**Exercise: minimum optical phonon frequency, elastic constant C12 and elastic constant C44 for crystals of three elements**

The table lists the minimum optical phonon frequency, elastic constant C12 and elastic constant C44 of 14 crystals of three elements. All values were calculated with PET-OMat-S in UPET.

| crystal | min. optical phonon at Γ (cm⁻¹) | C12 (GPa) | C44 (GPa) |
|---|---|---|---|
| Y3Si2I (P-3m1) | 55.68 | 26.24 | 30 |
| LiAsSe2 (R-3m) | -41.19 | 26.95 | 22 |
| CdHgS2 (P3m1) | 32.85 | 43.38 | 14 |
| Co3Ge2S2 (R-3m) | -46.31 | 68.24 | 71 |
| Si3Sn2C5 (P3m1) | 80.96 | 76.86 | 106 |
| Nb2SnC (P6_3/mmc) | 69.17 | 84.99 | 95 |
| Zr2HfZn (Heusler) | 119.33 | 94.29 | 66 |
| Nb2MnCo3 (P6_3/mmc) | 83.41 | 118.77 | 85 |
| Fe2Ni9Pt (P-3m1) | 98.68 | 121.23 | 76 |
| Ti4C3N (Pm-3m) | 286.99 | 121.88 | 168 |
| Al4CoPt3 (R3) | 92.58 | 129.87 | 73 |
| InNi4Sb (P-6m2) | 43.52 | 169.14 | 20 |
| MnFe2Co (P4/mmm) | 198.05 | 170.30 | 118 |
| LiPdPt6 (P4/mmm) | 69.11 | 174.18 | 91 |

As a rule, the minimum optical phonon frequency is higher in the crystals whose elastic constant C44 is higher. The rule is not strict. Not every pair follows the trend. Take Nb2SnC and Zr2HfZn, with an elastic constant C44 of 95 GPa and 66 GPa. The minimum optical phonon frequency values are 69.17 cm⁻¹ and 119.33 cm⁻¹. So the minimum optical phonon frequency of Nb2SnC is lower, against the trend. The minimum optical phonon frequency ranges from -46.31 cm⁻¹ for Co3Ge2S2 to 286.99 cm⁻¹ for Ti4C3N. Now group the crystals. Those that contain carbon number 3. Their minimum optical phonon frequency averages 145.71 cm⁻¹, against 64.16 cm⁻¹ for the others.

Look at the signs in the table. A negative frequency here is really an imaginary one. An imaginary frequency means that the structure is not stable in this form.